# The density of states near the Fermi level and defect formation energy of point defects in crystals that contain titanium

The 10 point defects in crystals that contain titanium in the table below are compared by their density of states near the Fermi level and defect formation energy, which were computed with VASP at the PBE level.

```
crystal    crystal structure                                                           defect  DOS within 0.4 eV of the Fermi level (states/eV per atom)  defect formation energy (eV)
TiBe12                I4/mmm                      Be vacancy (10-fold site), cell of 25 atoms                                                      0.224                         1.741
Ti6AgAu                Fm-3m                                     Ag vacancy, cell of 31 atoms                                                      1.656                         2.296
Hf2TiN3                P-3m1                        N vacancy (site 1 of 4), cell of 47 atoms                                                      0.350                         2.555
TiNb2MoN4              P-6m2              N vacancy (next to 3 Mo and 3 Nb), cell of 31 atoms                                                      0.541                         2.529
TiSi2                   Fddd                                     Ti vacancy, cell of 35 atoms                                                      0.426                         2.205
Hf2TiWSi8               C222  Si vacancy (next to 2 Hf, 9 Si, 2 Ti and 1 W), cell of 23 atoms                                                      0.352                         1.490
ZrTiSi2               Pmn2_1                                     Ti vacancy, cell of 31 atoms                                                      0.453                         3.150
Ti4CN3                P4/mmm                  C-on-N antisite (site 2 of 2), cell of 32 atoms                                                      0.355                         1.554
Sr2TiRuO6             P4/mmm                       O vacancy (next to 2 Ti), cell of 29 atoms                                                      0.325                         3.518
ZrTi2N3                P-3m1                                 H interstitial, cell of 25 atoms                                                      0.377                         1.831
```

The density of states near the Fermi level ranges from 0.224 states/eV per atom for the Be vacancy in TiBe12, which has the lowest density of states near the Fermi level, up to 1.656 states/eV per atom for the Ag vacancy in Ti6AgAu, which has the highest density of states near the Fermi level. There is no clear link between the defect formation energy and the density of states near the Fermi level in the data collected here.

The defects are taken to be neutral, and their energies are given for atoms exchanged with the pure elements.